Results for crystals of space group Cm: effective electron mass and band gap

Listed here are effective electron mass and band gap for 7 crystals of space group Cm. They were obtained from calculations with GPAW at the PBE+D3(BJ) level. Mean atomic masses in the table are derived from the formulae, not from the calculations.

```
crystal,electron mass (mₑ),mean atomic mass (u),band gap (eV)
Ga3As2P,0.1,65,0.78
In3TeSeS,0.1,97,0.41
In6Te5S,0.1,113,0.30
Ga6Se5S,0.1,70,0.89
In2Se2S,0.3,84,0.59
ScSbTe2Se,0.5,100,0.36
W4TeS7,0.5,91,0.89
```

Crystals with a larger band gap tend to have a lower mean atomic mass, though not in every case. The tendency does not hold for W4TeS7 compared with Ga3As2P. With a larger band gap (0.89 eV, against 0.78 eV for Ga3As2P), W4TeS7 has a higher mean atomic mass, 91 u against 65 u. Splitting the table by whether the crystals contain indium gives mean band gaps of 0.43 eV for those 3 crystals and 0.73 eV for the others.